Band gaps across crystals of three elements

This table gives band gaps for 18 crystals of three elements. Calculations done in GPAW at the PBE0@PBE level. Crystal structures: relaxed with PBE first. The values here were calculated on those. The mean atomic mass column comes from the formula, not from the calculations.

```
crystal  structure  band gap (eV)  mean atomic mass (u)
SrZrO3      I4/mcm            6.2                 45.37
Zn4TeS3       Amm2            2.3                 60.66
BeSiN2       I-42d            5.5                 16.28
MgZn5O6      P-4m2            3.4                 37.27
NaBiO2        R-3m            2.6                 65.99
CsNaSe      P4/nmm            3.6                 78.29
ZnSnN2        R-3m            2.0                 53.03
Pb2SeS        R-3m            1.4                131.36
MgZnO2         R3m            4.1                 30.42
MgZn2O3       P3m1            3.6                 33.84
Si2SnO6         C2            5.8                 30.10
BiSbO4        Cmmm            2.5                 65.79
Al2BN3          Cm            6.4                 17.80
LiIO4       I4_1/a            4.9                 32.97
AlIn2N3      P-3m1            2.5                 49.77
YAlO3       I4/mcm            6.2                 32.78
SnSiO4        Cmmm            4.4                 35.13
CdSn2O3       C2/m            2.5                 66.30
```

- Largest value of band gap is for Al2BN3 (6.4 eV). Smallest is for Pb2SeS (1.4 eV).
- Most crystals here follow one pattern. The higher the mean atomic mass, the smaller the band gap. A few break it.
- One case that does not fit: SrZrO3 against MgZnO2. The mean atomic mass of SrZrO3 is higher (45.37 u against 30.42 u). Its band gap is larger (6.2 eV against 4.1 eV).
- Same for CsNaSe and ZnSnN2. CsNaSe has the higher mean atomic mass, 78.29 u against 53.03 u. Its band gap of 3.6 eV is still larger than the 2.0 eV of ZnSnN2.